What follows are calculated minimum direct gaps for 13 crystals that contain aluminium. I did the calculations in CP2K at the optB88-vdW level. All structures had been relaxed with PBEsol first, and I used them as they were. The column with the mean atomic mass is taken from the formula, not from the calculations.

| crystal | minimum direct gap (eV) | mean atomic mass (u) |
|---|---|---|
| Al2O3 (R-3c) | 6.3 | 20.4 |
| Al2O3 (Pbcn) | 5.6 | 20.4 |
| ScAlN2 (R3m) | 3.2 | 25.0 |
| Al2Ga3BN6 (Cm) | 3.0 | 29.8 |
| AlInO3 (P6_3/mmc) | 2.7 | 38.0 |
| ScAlN2 (R-3m) | 2.6 | 25.0 |
| Y3Al2GaN6 (P3m1) | 1.7 | 39.5 |
| Al5InAs6 (P31m) | 1.6 | 58.3 |
| Sc3AlInN5 (R3m) | 1.4 | 34.7 |
| Al2SbAs (R3m) | 0.5 | 62.7 |
| Ga3AlAs4 (P3m1) | 0.5 | 67.0 |
| Sc5AlN6 (P2/m) | 0.2 | 28.0 |
| Al2GaInBP5 (R3m) | 0.2 | 40.4 |

Among the 3 crystals that contain oxygen, the mean minimum direct gap is 4.9 eV, compared with 1.5 eV for the remaining ones. Where the mean atomic mass is higher, the minimum direct gap is mostly smaller. Al5InAs6 and Sc5AlN6 don't fit the trend. Although Al5InAs6 has the higher mean atomic mass (58.3 u versus 28.0 u), its minimum direct gap is larger: 1.6 eV against 0.2 eV.